**Films with (010) faces: density of states near the Fermi level and work function**

The table below lists the density of states near the Fermi level and work function of 20 films with (010) faces, all calculated with r2SCAN in VASP. The crystal structures themselves had been relaxed beforehand with a different method, PBEsol.

| crystal | crystal structure | film | DOS within 0.2 eV of the Fermi level (states/eV per atom) | work function (eV) |
|---|---|---|---|---|
| Ta2WMo2(010) | Fmmm | 6.8 Å | 0.94 | 4.82 |
| TaNb2N3(010) | Cm | 4.4 Å | 0.79 | 4.00 |
| Zr2HfTiN2(010) | Amm2 | 7.6 Å | 0.73 | 3.27 |
| TaW2Si4Ge2(010) | Cm | 9.2 Å | 0.60 | 4.27 |
| TiB(010) | Pnma | 6.1 Å | 0.58 | 3.91 |
| PdPtSi2(010) | P2_1/m | 3.6 Å | 0.58 | 5.10 |
| NbSb2(010) | C2/m | 7.2 Å | 0.57 | 4.49 |
| CoPtSiGe(010) | Pmc2_1 | 6.0 Å | 0.51 | 4.60 |
| ZrTi2N3(010) | Immm | 4.4 Å | 0.51 | 2.53 |
| CuSe2(010) | Pnnm | 6.1 Å | 0.50 | 5.31 |
| MgCu2O3(010) | Pmmn | 14.0 Å | 0.48 | 5.51 |
| TcO2(010) | P2_1/c | 4.8 Å | 0.46 | 5.42 |
| Ni2SiGe(010) | Pmc2_1 | 11.3 Å | 0.46 | 4.37 |
| Al3Ni(010) | C2/m | 6.9 Å | 0.45 | 4.26 |
| Mg3NiC4(010) | Immm | 6.5 Å | 0.44 | 4.02 |
| NbW2MoSi8(010) | Cmmm | 7.9 Å | 0.44 | 4.50 |
| PtGe2(010) | Pnnm | 12.4 Å | 0.41 | 4.67 |
| CoNiSiGe(010) | Pmc2_1 | 5.8 Å | 0.40 | 4.33 |
| TiSi(010) | Cmmm | 4.1 Å | 0.39 | 3.63 |
| AuSe(010) | C2/m | 3.8 Å | 0.20 | 4.36 |

The density of states near the Fermi level is highest for Ta2WMo2(010) (0.94 states/eV per atom) and lowest for AuSe(010) (0.20 states/eV per atom). The density of states near the Fermi level does not follow the work function in any obvious way in this set.